Films that contain nitrogen: calculated electron affinity, minimum direct gap and ionisation energy

What follows is a table of 10 films that contain nitrogen with their electron affinity, minimum direct gap and ionisation energy, each value calculated with r2SCAN+D3(BJ) in VASP 6.6.1. The geometries come from an earlier relaxation with PBEsol, not from these calculations.

| crystal | crystal structure | film | electron affinity (eV) | minimum direct gap (eV) | ionisation energy (eV) |
|---|---|---|---|---|---|
| NaN3(100) | C2/m | 17.7 Å | 1.24 | 4.5 | 5.743 |
| CdCN2(110) | I-42d | 6.9 Å | 3.28 | 3.4 | 6.179 |
| AlN(10-10) | wurtzite | 13.5 Å | 2.68 | 3.3 | 5.859 |
| CaGeN2(110) | I-42d | 7.7 Å | 2.33 | 2.4 | 4.721 |
| Si3N4(0001) | P6_3/m | 7.3 Å | 3.70 | 2.3 | 6.022 |
| NaSnN(11-20) | P6_3mc | 10.0 Å | 2.71 | 0.9 | 3.580 |
| Ca2HN(10-10) | P-3m1 | 15.0 Å | 1.26 | 0.8 | 1.982 |
| In3As2N(11-20) | P3m1 | 8.1 Å | 4.49 | 0.8 | 5.235 |
| MgSnN2(11-20) | R3m | 6.8 Å | 4.63 | 0.6 | 5.266 |
| InN(110) | zinc blende | 10.6 Å | 4.78 | 0.6 | 5.375 |

AlN(10-10) and NaSnN(11-20) have nearly the same electron affinity, 2.68 eV and 2.71 eV, yet their minimum direct gaps differ clearly, at 3.3 eV and 0.9 eV. The electron affinity and the minimum direct gap broadly run against each other here, so that a larger electron affinity usually comes with a smaller minimum direct gap. CdCN2(110) and Ca2HN(10-10) go against the trend. With an electron affinity of 3.28 eV, CdCN2(110) lies above Ca2HN(10-10) at 1.26 eV, while its minimum direct gap is larger, at 3.4 eV against 0.8 eV.